I ran PBE calculations in VASP for 9 crystals of three elements, and the table below gives the elastic constant C12 and density that came out of them.

| crystal | structure | C12 (GPa) | density (g/cm³) |
|---|---|---|---|
| Li3TlTe3 | Pm-3m | 14 | 4.62 |
| NaCuI2 | P4/mmm | 18 | 4.97 |
| Cd2SeS | P3m1 | 40 | 4.99 |
| Ba2TeO | R-3m | 45 | 5.47 |
| MgPtSb | half-Heusler | 69 | 8.85 |
| ScPtSb | half-Heusler | 84 | 9.20 |
| LuYO3 | P-3m1 | 144 | 7.84 |
| NbWMo2 | Heusler | 153 | 11.90 |
| Ta2W2Mo | I4mm | 171 | 16.32 |

The density follows the elastic constant C12 fairly well, in the sense that crystals whose elastic constant C12 is higher mostly have a higher density too. Not every pair fits, though. LuYO3 has an elastic constant C12 of 144 GPa and MgPtSb one of 69 GPa, so LuYO3 is the one with the higher elastic constant C12, and still its density of 7.84 g/cm³ is lower than the 8.85 g/cm³ of MgPtSb. Of all the crystals in the table, Ta2W2Mo has the highest density, at 16.32 g/cm³, while Li3TlTe3 has the lowest, at 4.62 g/cm³.